**Table of density of states near the Fermi level and volume per atom for crystals that contain cobalt**

Calculations with r2SCAN in the unnamed code gave the density of states near the Fermi level and volume per atom of 7 crystals that contain cobalt, which are listed in the table. The mean atomic mass in the table was not a result of the calculations but followed from the formula. These calculations did not show whether all of these crystals can be made, and some of them exist only on paper.

| crystal | structure | mean atomic mass (u) | DOS within 0.2 eV of the Fermi level (states/eV per atom) | volume per atom (Å³) |
|---|---|---|---|---|
| CoPtH6 | R-3 | 32.5 | 0.07 | 7.1 |
| Ta2Al3Co | R-3m | 83.6 | 0.75 | 14.5 |
| CoPd3Si2Ge2 | Pm | 72.5 | 0.28 | 14.6 |
| CoNi2W2Si4 | P3m1 | 72.9 | 0.29 | 13.9 |
| TiCo2 | cubic Laves | 55.2 | 1.33 | 11.9 |
| Co2NiPtSi4 | Pm | 60.5 | 0.21 | 12.5 |
| Ti3Co3SiGe2 | P-6 | 54.9 | 0.69 | 13.2 |

The largest volume per atom in the table belonged to CoPd3Si2Ge2 (14.6 Å³), the smallest to CoPtH6 (7.1 Å³). Where the mean atomic mass was higher, the volume per atom was mostly larger too. Not every pair followed it. Ta2Al3Co had a higher mean atomic mass than CoPd3Si2Ge2 (83.6 u against 72.5 u), but a volume per atom of 14.5 Å³, which was smaller than the 14.6 Å³ of CoPd3Si2Ge2. The 4 crystals that contain silicon had a mean volume per atom of 13.6 Å³, the others one of 11.2 Å³.